Each row of the table is one of 11 crystals with the cubic Laves structure. The columns give density, mean nearest-neighbour distance and density of states near the Fermi level, calculated with LDA and the program VASP.

| crystal | density (g/cm³) | mean nearest-neighbour distance (Å) | DOS within 0.2 eV of the Fermi level (states/eV per atom) |
|---|---|---|---|
| CaLi2 | 1.17 | 3.178 | 0.86 |
| Li2Y | 2.61 | 3.011 | 0.86 |
| YAg2 | 8.50 | 2.920 | 0.87 |
| ThPt2 | 18.08 | 2.880 | 0.84 |
| Li2Mg | 1.14 | 2.858 | 0.54 |
| ThIr2 | 18.68 | 2.840 | 0.93 |
| ZrMo2 | 8.95 | 2.801 | 0.54 |
| GdRu2 | 11.71 | 2.772 | 1.03 |
| ZrCo2 | 9.07 | 2.520 | 1.17 |
| HfCo2 | 13.11 | 2.504 | 1.26 |
| TiCo2 | 8.07 | 2.425 | 1.29 |

- Compare any two crystals in the table. In most cases, the one with the larger mean nearest-neighbour distance has the lower density of states near the Fermi level.
- An exception to the trend: YAg2 has a larger mean nearest-neighbour distance than ZrMo2 (2.920 Å against 2.801 Å), but a higher density of states near the Fermi level (0.87 states/eV per atom against 0.54 states/eV per atom).
- In the series TiCo2 2.425 Å, ZrCo2 2.520 Å, HfCo2 2.504 Å, one element steps down its group in the periodic table. The mean nearest-neighbour distance changes direction along the way.